The data set contains 6 crystals of the CsCl type that contain nickel. For each, the volume per atom and Fermi velocity were calculated with PBEsol, using the unnamed code.

```
crystal  volume per atom (Å³)  mean Fermi velocity (×10⁵ m/s)
BeNi                    8.620                             4.3
TiNi                   13.102                             3.4
NiMo                   12.940                             3.3
NiW                    13.059                             3.2
FeNi                   11.045                             2.4
NiCu                   10.828                             1.9
```

Within the present data, the Fermi velocity gives little indication of the volume per atom. The volume per atom ranges from 8.620 Å³ for BeNi to 13.102 Å³ for TiNi.